Band gap and electron affinity of films that contain gallium

Here we compare 9 films that contain gallium by their band gap and electron affinity. Every value comes from an r2SCAN+rVV10 calculation in VASP 6.6.1. The atomic positions and cell shapes are relaxed beforehand with PBEsol.

| crystal | crystal structure | film | band gap (eV) | electron affinity (eV) |
|---|---|---|---|---|
| GaBi(110) | zinc blende | 9.0 Å | 0.233 | 3.958 |
| GaInSb2(11-20) | P3m1 | 6.7 Å | 0.644 | 4.464 |
| Ga5Sb4As(010) | Cm | 8.5 Å | 0.841 | 3.980 |
| GaCuSeS(11-20) | P3m1 | 7.7 Å | 0.956 | 4.338 |
| GaN(10-10) | wurtzite | 8.3 Å | 1.930 | 3.964 |
| AlGaInAs3(11-20) | P3m1 | 4.1 Å | 1.937 | 3.621 |
| GaAlN2(11-20) | R3m | 9.4 Å | 2.451 | 3.494 |
| GaAgSeS(010) | Cc | 4.1 Å | 2.696 | 3.636 |
| Li2AlGaO4(010) | C2/m | 5.7 Å | 3.627 | 2.832 |

No crystal here has an electron affinity above that of GaInSb2(11-20), 4.464 eV, and none falls below that of Li2AlGaO4(010), 2.832 eV. Crystals with a larger band gap mostly have a smaller electron affinity. Compare GaCuSeS(11-20) with GaBi(110). The band gap is larger for GaCuSeS(11-20), 0.956 eV against 0.233 eV, and still the electron affinity of GaCuSeS(11-20) is larger: 4.338 eV against 3.958 eV. On average, the electron affinity comes to 3.316 eV for the 3 crystals that contain aluminium and to 4.057 eV for the rest.